Crystals of space group Fmmm that contain molybdenum: formation energy and lattice parameter a

Calculated values (PBE, CP2K 2026.2) of the formation energy and lattice parameter a for 9 crystals of space group Fmmm that contain molybdenum follow. Mean atomic mass comes from the formula alone, not from the calculations.

```
crystal	formation energy (eV/atom)	mean atomic mass (u)	a (Å)
ReMo2	0.0745	126.0	3.136
W3Mo2	0.0054	148.7	3.174
W2Mo	0.0049	154.5	3.172
WMo2	0.0032	125.2	3.172
NbMo2	-0.0738	94.9	3.203
TiMo2	-0.0765	79.9	3.160
TaMo2	-0.0884	124.3	3.198
W3Mo2Si10	-0.3599	68.3	4.561
VMo2Si6	-0.4421	45.7	4.523
```

The largest lattice parameter a in the table belongs to W3Mo2Si10 (4.561 Å), the smallest to ReMo2 (3.136 Å). Crystals with a larger lattice parameter a mostly have a lower formation energy. Compare W3Mo2 with TiMo2: lattice parameter a 3.174 Å against 3.160 Å, formation energy 0.0054 eV/atom against −0.0765 eV/atom. The lattice parameter a of W3Mo2 is larger, yet its formation energy is higher.